**Density of states near the Fermi level and defect formation energy of point defects in crystals that contain lithium**

For each of 19 point defects in crystals that contain lithium, we calculated the density of states near the Fermi level and defect formation energy with PBEsol, using GPAW.

| crystal | crystal structure | defect | DOS within 0.4 eV of the Fermi level (states/eV per atom) | defect formation energy (eV) |
|---|---|---|---|---|
| LiMgPt4 | P-6 | Pt-on-Mg antisite, cell of 36 atoms | 0.628 | 1.776 |
| Li | fcc | C interstitial, cell of 37 atoms | 0.462 | 1.987 |
| Li11Mg | P-6m2 | Li vacancy (site 2 of 6), cell of 47 atoms | 0.460 | 0.505 |
| Li3Cd | Fm-3m | Li-on-Cd antisite, cell of 32 atoms | 0.435 | 0.030 |
| Li7Mg | P-6m2 | H interstitial, cell of 49 atoms | 0.432 | -0.498 |
| Li2InNi | F-43m | In-on-Li antisite (next to 4 In and 4 Li), cell of 32 atoms | 0.419 | 0.423 |
| LiGa2Ir | I4/mmm | Ir vacancy, +1.5% biaxial strain in the (001) plane, cell of 31 atoms | 0.394 | 2.040 |
| LiPd2Sn | Heusler | Sn-on-Li antisite, cell of 32 atoms | 0.387 | 1.166 |
| LiTa2S4 | – | S vacancy (6-fold site), sheet, cell of 27 atoms | 0.383 | 3.909 |
| Li5Tl2 | R-3m | Li vacancy (site 2 of 3), cell of 27 atoms | 0.371 | 0.986 |
| Li2InIr | F-43m | In-on-Li antisite (next to 4 Ir and 4 Li), cell of 32 atoms | 0.335 | -0.545 |
| LiHg | CsCl type | Li-on-Hg antisite, cell of 32 atoms | 0.320 | 1.257 |
| Li2CdGe | Heusler | Ge vacancy, cell of 31 atoms | 0.293 | 0.871 |
| Sr2LiGe3 | Pnnm | Li-on-Ge antisite (4-fold site), cell of 48 atoms | 0.285 | 1.316 |
| CaLi2ZrAs4 | P4mm | As-on-Li antisite, cell of 32 atoms | 0.262 | 1.358 |
| LiGa2Pd | Heusler | Li vacancy, cell of 31 atoms | 0.248 | 0.539 |
| Li2Si | R-3m | Si-on-Li antisite (13-fold site), cell of 24 atoms | 0.237 | 0.399 |
| Li15Si4 | I-43d | Si vacancy, cell of 37 atoms | 0.196 | -0.094 |
| Li7Sn2 | Cmmm | Li vacancy (site 1 of 6), cell of 35 atoms | 0.183 | 0.292 |

The highest density of states near the Fermi level in the table, 0.628 states/eV per atom, is found for the Pt-on-Mg antisite in LiMgPt4. At the other end, the Li vacancy in Li7Sn2 has the lowest density of states near the Fermi level, 0.183 states/eV per atom. Set against the density of states near the Fermi level, the defect formation energy of these crystals shows no evident trend. The Sn-on-Li antisite in LiPd2Sn and the S vacancy in LiTa2S4 have nearly the same density of states near the Fermi level (0.387 states/eV per atom and 0.383 states/eV per atom), but their defect formation energy differs clearly: 1.166 eV against 3.909 eV. The defect energies are given for neutral defects, with atoms exchanged with the pure elements.